Calculated shear modulus and elastic constant C13 of crystals of two elements

Calculations with PBEsol in the unnamed code give the shear modulus and elastic constant C13 of the 16 crystals of two elements collected in the table.

| crystal | structure | shear modulus (GPa) | C13 (GPa) |
|---|---|---|---|
| SiC | I-4m2 | 43 | 186 |
| Ta3W | P4/mmm | 73 | 185 |
| Ti2O3 | R-3c | 90 | 174 |
| Fe7Ru | P-6m2 | 198 | 173 |
| AgRh3 | P4/mmm | 108 | 169 |
| CuRu3 | P-6m2 | 135 | 159 |
| Nb8In | I4/mmm | 41 | 134 |
| MgO | P4_2/mnm | 36 | 96 |
| IrSn | P6/mmm | 86 | 92 |
| TiAl | NiAs type | 45 | 76 |
| SiSn | NiAs type | 25 | 62 |
| Ge2Sn | P3m1 | 32 | 30 |
| SiGe5 | P-3m1 | 52 | 29 |
| Ge7Sn | P3m1 | 39 | 28 |
| CdTe | wurtzite | 14 | 28 |
| GeSn4 | R-3m | 23 | 25 |

No crystal in the table exceeds Fe7Ru in shear modulus, which reaches 198 GPa there, and none falls below CdTe, at 14 GPa. By and large, elastic constant C13 and shear modulus rise together in this table, with a higher elastic constant C13 usually meaning a higher shear modulus.

An exception is SiC: its elastic constant C13 is higher than that of CuRu3 (186 GPa against 159 GPa), yet its shear modulus is lower (43 GPa against 135 GPa). Although Ti2O3 and Fe7Ru are almost alike in elastic constant C13 (174 GPa against 173 GPa), they are clearly apart in shear modulus, with 90 GPa and 198 GPa.